Here are calculated values for 12 lead-doped crystals that contain tin, covering change in volume per atom, distance to the site's neighbours and substitution energy, obtained with HSE06 using the unnamed plane-wave code.

```
crystal	crystal structure	defect	change in volume (%)	mean distance to neighbours (Å)	substitution energy (eV)
Ba5Ga5Sn	P-6m2	Pb-doped, cell of 44 atoms	0.1	3.55	0.1
CuSn2Sb3	Cc	Pb-doped, cell of 36 atoms	0.5	2.92	0.4
PtSn2	fluorite	Pb-doped, cell of 24 atoms	0.8	2.89	0.4
CoSn2	I4/mcm	Pb-doped, cell of 24 atoms	0.9	3.15	0.6
ZnSnAs2	I-42d	Pb-doped, cell of 32 atoms	0.6	2.69	0.7
Zn2GeSnAs4	I-4	Pb-doped, cell of 40 atoms	0.5	2.68	0.7
InNi3Sn2	P6/mmm	Pb-doped, cell of 36 atoms	0.4	2.66	0.7
Mo3Sn	Pm-3n	Pb-doped, cell of 32 atoms	0.4	2.86	1.5
Cu2ZnSnS4	I-4	Pb-doped, cell of 32 atoms	4.0	2.76	2.0
Ca2SnO4	Pbam	Pb-doped, cell of 28 atoms	1.4	2.18	2.7
Sr4SnO6	R-3c	Pb-doped, cell of 44 atoms	0.9	2.18	2.8
Ba2SnO4	I4/mmm	Pb-doped, cell of 35 atoms	1.5	2.15	2.9
```

There is a general tendency for the substitution energy to be lower where the distance to the site's neighbours is larger, with some exceptions. The trend breaks for Pb-doped Cu2ZnSnS4 relative to Pb-doped InNi3Sn2, where a larger distance to the site's neighbours (2.76 Å rather than 2.66 Å) comes with a substitution energy that is higher, namely 2.0 eV rather than 0.7 eV.

Pb-doped Ba5Ga5Sn has the largest distance to the site's neighbours in the table at 3.55 Å, while Pb-doped Ba2SnO4 has the smallest at 2.15 Å. Splitting the table, the 3 crystals that contain oxygen come to a mean distance to the site's neighbours of 2.17 Å, and the others to 2.91 Å.